The table below gives the density of states near the Fermi level and substitution energy of 7 point defects in crystals that contain nitrogen, calculated with PBE in Quantum ESPRESSO.

| crystal | crystal structure | defect | DOS within 0.4 eV of the Fermi level (states/eV per atom) | substitution energy (eV) |
|---|---|---|---|---|
| AlB4PN4 | R3m | Zn-doped, cell of 40 atoms | 0.071 | 3.6 |
| Ta2NbN3 | P-6 | W-doped, cell of 36 atoms | 0.167 | 2.5 |
| TaNbN2 | P-6m2 | C-doped, cell of 36 atoms | 0.229 | 0.9 |
| NbMoCN | P6_3mc | P-doped, cell of 32 atoms | 0.299 | 0.7 |
| ZrHfN2 | P4/mmm | Ta-doped, cell of 32 atoms | 0.309 | 1.7 |
| ZrTiN2 | R-3m | O-doped, cell of 28 atoms | 0.411 | -1.7 |
| HfTiN2 | P4/mmm | O-doped, cell of 32 atoms | 0.416 | -1.3 |

The density of states near the Fermi level ranges from 0.071 states/eV per atom for Zn-doped AlB4PN4 to 0.416 states/eV per atom for O-doped HfTiN2. Crystals with a higher density of states near the Fermi level tend to have a lower substitution energy. For Ta-doped ZrHfN2 and C-doped TaNbN2, the relation is reversed. The density of states near the Fermi level of Ta-doped ZrHfN2 is higher (0.309 states/eV per atom against 0.229 states/eV per atom), but its substitution energy is higher (1.7 eV against 0.9 eV).

Defect energies are given for neutral defects, with atoms exchanged with the pure elements.